**A comparison of net spin moment per atom, degree of spin polarisation near the Fermi level and density of states near the Fermi level across crystals of four elements**

The following table lists 9 crystals of four elements together with their net spin moment per atom, degree of spin polarisation near the Fermi level and density of states near the Fermi level, values that were obtained from PBEsol calculations carried out in Quantum ESPRESSO.

| crystal | structure | net moment per atom (μB) | degree of spin polarisation (%) | DOS within 0.2 eV of the Fermi level (states/eV per atom) |
|---|---|---|---|---|
| CoNiPtRu3 | P4mm | 0.21 | 3.5 | 1.3 |
| Mn2Ni4PdPt | Pmmm | 1.17 | 8.7 | 1.0 |
| InCo3Au3Sn | Pmm2 | 0.62 | 53.2 | 0.8 |
| Fe2CoNi2Pt3 | Pmm2 | 1.30 | 41.6 | 0.7 |
| Na2Mn2BiAs | P4mm | 1.26 | 21.2 | 0.6 |
| SrRu2SnO6 | Fm-3m | 0.31 | 9.8 | 0.5 |
| TiIn2CoN4 | P-6m2 | 0.28 | 57.7 | 0.3 |
| MnGa2SnO6 | P-6m2 | 0.37 | 0.6 | 0.2 |
| RuPb2BiO6 | Fm-3m | 0.29 | 35.8 | 0.2 |

The largest net spin moment per atom in the table is found for Fe2CoNi2Pt3, namely 1.30 μB, and the smallest for CoNiPtRu3, namely 0.21 μB. The density of states near the Fermi level offers little guidance as to the net spin moment per atom here, since the two show no clear connection across the table. The 3 crystals that contain ruthenium have a mean net spin moment per atom of 0.27 μB, while the remaining ones have a mean of 0.83 μB.